# Crystals that contain gallium: calculated density and formation energy

The table that follows reports the density and formation energy of 18 crystals that contain gallium, each calculated with PBEsol in VASP.

| crystal | density (g/cm³) | formation energy (eV/atom) |
|---|---|---|
| Al2GaAs2P (Imm2) | 3.84 | -0.42 |
| Al3GaSb3P (Amm2) | 4.23 | -0.14 |
| Y2Al3GaN6 (Cm) | 4.49 | -1.26 |
| Al4GaB3Sb8 (Cm) | 4.97 | 0.23 |
| Ga3In3Sb2P4 (Cm) | 5.02 | -0.18 |
| AlGa3As2N2 (Cm) | 5.18 | -0.19 |
| Al2Ga3In4BSb10 (C2) | 5.45 | 0.01 |
| YGa (Cmcm) | 5.69 | -0.70 |
| AlGaAg6F12 (R-3m) | 5.87 | -1.69 |
| Ga4B2Sb3N3 (Cm) | 5.99 | 0.03 |
| TiGa (P4/mmm) | 6.47 | -0.53 |
| Ti2Ga3 (P4/m) | 6.67 | -0.52 |
| YGaTl2Se4 (P2/m) | 7.04 | -0.83 |
| Al4GaTl3 (R-3m) | 7.61 | 0.26 |
| Nb4AlGa3 (Pmmm) | 7.82 | -0.27 |
| YScGaAu (P-42m) | 8.08 | -0.71 |
| Zn3Ga2Au3 (Amm2) | 12.08 | -0.13 |
| GaPt3 (I4/mcm) | 18.45 | -0.46 |

Among these crystals, Al4GaTl3 has the highest formation energy at 0.26 eV/atom, while AlGaAg6F12 has the lowest at -1.69 eV/atom. Within this table, the formation energy and the density show no clear relation to each other.